We calculated volume per atom and density for 9 crystals of space group Pmmn with WC in SIESTA 5.4.2, and the results are collected in the table below.

<table>
<tr><th>crystal</th><th>volume per atom (Å³)</th><th>density (g/cm³)</th></tr>
<tr><td>HfTiGe2</td><td>17.19</td><td>9.0</td></tr>
<tr><td>CoNiSi4</td><td>12.79</td><td>5.0</td></tr>
<tr><td>HfNiGe2</td><td>15.46</td><td>10.3</td></tr>
<tr><td>NaCd</td><td>23.85</td><td>4.7</td></tr>
<tr><td>Cu3Sn</td><td>14.04</td><td>9.1</td></tr>
<tr><td>ZrHfGe2</td><td>18.70</td><td>9.2</td></tr>
<tr><td>CaZnS2</td><td>19.20</td><td>3.7</td></tr>
<tr><td>Ta2O5</td><td>13.78</td><td>7.6</td></tr>
<tr><td>CaZnO2</td><td>11.55</td><td>4.9</td></tr>
</table>

Of all the crystals listed, NaCd has the largest volume per atom (23.85 Å³) and CaZnO2 the smallest (11.55 Å³). We could not find any clear link between volume per atom and density in these results. Density follows directly from two numbers, the mean atomic mass and the volume per atom. Mass in u divided by volume in Å³, times 1.6605, gives g/cm³.